### Screening results: densities of states near the Fermi level for crystals of space group I4/mmm

Using FLEUR MaX-R8.1 with PW91, we computed the densities of states near the Fermi level for a set of 14 crystals of space group I4/mmm, listed in the table that follows. The crystal structures were relaxed beforehand with PBEsol. The column with the mean atomic mass needs no calculation, since it follows from the chemical formula.

| crystal | mean atomic mass (u) | DOS within 0.2 eV of the Fermi level (states/eV per atom) |
|---|---|---|
| HoRu2Ge2 | 102.47 | 4.0 |
| TaIn2Ni | 117.32 | 1.3 |
| Co4Rh | 67.73 | 1.3 |
| TaGa2Ni | 94.77 | 1.1 |
| Eu2CuO4 | 61.64 | 1.0 |
| SrMnPbBi | 139.68 | 0.9 |
| TaAl2Ni | 73.40 | 0.8 |
| SrNi2Ge2 | 70.05 | 0.6 |
| LaRu2As2 | 98.18 | 0.5 |
| LaRu2Ge2 | 97.26 | 0.5 |
| Ta2NbC3 | 81.81 | 0.3 |
| WGe2 | 109.70 | 0.3 |
| NbAl3 | 43.46 | 0.1 |
| WSi2 | 80.00 | 0.1 |

- The density of states near the Fermi level does not follow the mean atomic mass in any obvious way here.
- In the series TaAl2Ni 0.8 states/eV per atom, TaGa2Ni 1.1 states/eV per atom, TaIn2Ni 1.3 states/eV per atom, only one element changes, moving down its group, and the density of states near the Fermi level rises at every step.
- Of all the crystals, 3 contain ruthenium. Their mean density of states near the Fermi level is 1.7 states/eV per atom, against 0.7 states/eV per atom for the remaining ones.